This file covers 11 point defects in crystals that contain sulfur. Their gap between filled and empty levels, maximum shift of a host atom and defect formation energy are results of calculations with r2SCAN+D3(BJ)-ATM in the unnamed plane-wave code, not measured values.

```
crystal     crystal structure                                               defect  gap between filled and empty levels (eV)  max. shift of a host atom (Å)  defect formation energy (eV)
MgCdSeS                  P3m1                   Se-on-S antisite, cell of 36 atoms                                       2.0                          0.095                          0.36
Ga3InSeS3                P3m1    In-on-Ga antisite (site 1 of 3), cell of 32 atoms                                       1.6                          0.163                          0.19
WSeS                        –                  Se vacancy, sheet, cell of 35 atoms                                       1.3                          0.147                          2.65
GaInSeS                  P3m1    Se-on-S antisite (next to 3 In), cell of 32 atoms                                       1.1                          0.030                          0.27
Be4CdSe2S3                R3m     Be-on-S antisite (site 1 of 3), cell of 40 atoms                                       0.7                          0.124                          7.35
ZnS                    P6_3mc                    Zn interstitial, cell of 33 atoms                                       0.5                          0.238                          3.52
ThSO                   P4/nmm                          O vacancy, cell of 23 atoms                                       0.5                          0.048                          6.41
Mo2SeS3                    Pm  Mo vacancy (next to 4 S and 2 Se), cell of 35 atoms                                       0.2                          0.158                          6.99
Sc4SeS5                     –     S vacancy (site 3 of 5), sheet, cell of 29 atoms                                       0.1                          2.159                          3.04
Zr2Sn2SeS7                 Cm     Sn-on-S antisite (site 2 of 5), cell of 24 atoms                                       0.0                          0.404                          1.46
In5AgSe4S4              P-42m                    Cu interstitial, cell of 29 atoms                                       0.0                          3.901                          0.66
```

Within the table, the maximum shift of a host atom is largest for the Cu interstitial in In5AgSe4S4, at 3.901 Å, and smallest for the Se-on-S antisite in GaInSeS, at 0.030 Å. Across the table, the maximum shift of a host atom mostly falls as the gap between filled and empty levels rises, though not in every case. The In-on-Ga antisite in Ga3InSeS3 and the O vacancy in ThSO run against the tendency: with a gap between filled and empty levels of 1.6 eV against 0.5 eV, the In-on-Ga antisite in Ga3InSeS3 has the larger gap between filled and empty levels, whereas its maximum shift of a host atom, 0.163 Å against 0.048 Å, is larger. Defect energies are given for neutral defects, with atoms exchanged with the pure elements.